Results for crystals of space group P4/mmm that contain hydrogen: Poisson's ratio, elastic constant C44, formation energy and elastic constant C13

This table gives calculated values of the Poisson's ratio, elastic constant C44, formation energy and elastic constant C13 for 11 crystals of space group P4/mmm that contain hydrogen. All values come from PBEsol calculations run in VASP.

```
crystal  Poisson's ratio  C44 (GPa)  formation energy (eV/atom)  C13 (GPa)
NaLiH2            0.1419         30                     -0.2661      12.95
CsRbH2            0.2061          6                     -0.1603      -1.09
Ca2AsH            0.2106         21                     -0.9181      11.86
RbKH2             0.2151          5                     -0.1489      -2.76
Mg2AsH            0.2308         26                     -0.4015      19.63
BaSrH4            0.2416         22                     -0.5027      21.05
Rb4HCl3           0.2723          5                     -1.5177       5.07
ScH2F             0.3005         13                     -1.4234       8.58
YHF2              0.3131          7                     -2.8163       6.33
Zn2AsH            0.3571         30                      0.1482      57.84
Cd2AsH            0.4115         17                      0.1898      51.17
```

The elastic constant C13 ranges from -2.76 GPa for RbKH2 to 57.84 GPa for Zn2AsH. The elastic constant C44 and the elastic constant C13 tend to move together in this table, although not every pair of crystals follows the pattern.

One exception is NaLiH2, whose elastic constant C44 of 30 GPa is higher than the 17 GPa of Cd2AsH, whilst its elastic constant C13, 12.95 GPa, is lower than 51.17 GPa. The 4 crystals that contain arsenic have a mean elastic constant C13 of 35.12 GPa, the others one of 7.16 GPa.